Here we compare 8 crystals that contain oxygen by their volume per atom, maximum zone-centre phonon frequency without LO shift, formation energy and band gap. All values come from calculations with r2SCAN in the unnamed code. These calculations leave open whether every crystal here can be made. Some of them exist only on paper.

```
crystal    structure  volume per atom (Å³)  max. phonon at Γ, no LO shift (cm⁻¹)  formation energy (eV/atom)  band gap (eV)
Zn3CdO4         Pmm2                12.766                                542.29                      -1.494           0.68
In2O3          P-4m2                14.066                                622.64                      -1.458           0.00
Cs2Sn2O3        R-3m                26.248                                665.22                      -1.560           1.30
SrTi2SnO6       Amm2                12.355                                729.16                      -2.943           1.98
KLaTi2O6        Amm2                11.936                                745.05                      -3.354           2.32
Ba2ZrTiO6       P4mm                13.953                                755.49                      -3.506           2.86
CdSiO3           R-3                10.340                                788.68                      -2.214           3.10
SrTiAl2O6      I-42m                 9.887                                807.67                      -3.077           1.73
```

- Of all entries, Cs2Sn2O3 has the largest volume per atom, at 26.248 Å³, and SrTiAl2O6 the smallest volume per atom, at 9.887 Å³.
- As a rule, the maximum zone-centre phonon frequency without LO shift is lower where the volume per atom is larger.
- The tendency does not hold for Cs2Sn2O3 and Zn3CdO4. Although Cs2Sn2O3 has a larger volume per atom (26.248 Å³ against 12.766 Å³), its maximum zone-centre phonon frequency without LO shift is higher than that of Zn3CdO4 (665.22 cm⁻¹ against 542.29 cm⁻¹).
- The comparison of Ba2ZrTiO6 with SrTi2SnO6 shows the same kind of departure. With 13.953 Å³ against 12.355 Å³, Ba2ZrTiO6 has the larger volume per atom, but its maximum zone-centre phonon frequency without LO shift of 755.49 cm⁻¹ is higher than that of SrTi2SnO6, which is 729.16 cm⁻¹.
- A similar volume per atom, 14.066 Å³ for In2O3 and 13.953 Å³ for Ba2ZrTiO6, does not bring a similar maximum zone-centre phonon frequency without LO shift. The values are 622.64 cm⁻¹ and 755.49 cm⁻¹.